# Crystals that contain tantalum: shear modulus, Poisson's ratio and longitudinal speed of sound

The table below covers 15 crystals that contain tantalum. The shear modulus, Poisson's ratio and longitudinal speed of sound in it were calculated with PET-OMat-S, using UPET. The mean atomic mass isn't something we calculated. It follows directly from the formula.

| crystal | mean atomic mass (u) | shear modulus (GPa) | Poisson's ratio | longitudinal speed of sound (km/s) |
|---|---|---|---|---|
| TaNbAs2 (Cm) | 105.9 | 90 | 0.27 | 5.4 |
| Ta3VB4 (Pm) | 79.6 | 210 | 0.20 | 6.8 |
| TiTaMo2Si4 (Pmm2) | 66.6 | 64 | 0.33 | 6.0 |
| TaS4 (P4/mcc) | 61.8 | 52 | 0.16 | 4.8 |
| TaNb2PdSi4 (Pm) | 73.2 | 52 | 0.36 | 5.5 |
| TaFeO4 (I-4m2) | 50.1 | 49 | 0.37 | 6.0 |
| TaNbN2 (P-6) | 75.5 | 169 | 0.26 | 7.0 |
| Ta3Si5Ge (C2) | 84.0 | 124 | 0.21 | 6.0 |
| TiTaO4 (Pnc2) | 48.8 | 76 | 0.33 | 6.5 |
| Ta4Cr3RuN4 (I4mm) | 86.4 | 137 | 0.30 | 6.2 |
| Zr2TaP3 (I4/mmm) | 76.1 | 70 | 0.29 | 5.8 |
| Ta3NbAsP3 (Cm) | 100.4 | 107 | 0.27 | 5.8 |
| TaNbCN (Pma2) | 75.0 | 148 | 0.29 | 6.7 |
| TaCrN2 (Pmm2) | 65.2 | 184 | 0.23 | 6.8 |
| Ti2TaVSi4Ge4 (C222) | 60.9 | 101 | 0.21 | 6.4 |

If you sort by longitudinal speed of sound, you'll see that the shear modulus mostly goes up along with it, so a higher longitudinal speed of sound tends to come with a higher shear modulus. Not every crystal fits, though. TaFeO4 has a longitudinal speed of sound of 6.0 km/s against 5.4 km/s for TaNbAs2, but its shear modulus, at 49 GPa, is lower than the 90 GPa of TaNbAs2. Another case of the same kind is TiTaO4 next to Ta3Si5Ge. Here TiTaO4 sits at 6.5 km/s in longitudinal speed of sound and Ta3Si5Ge at 6.0 km/s, so TiTaO4 is the one whose longitudinal speed of sound is higher. Even so, TiTaO4 has a shear modulus of 76 GPa, which is lower than the 124 GPa of Ta3Si5Ge.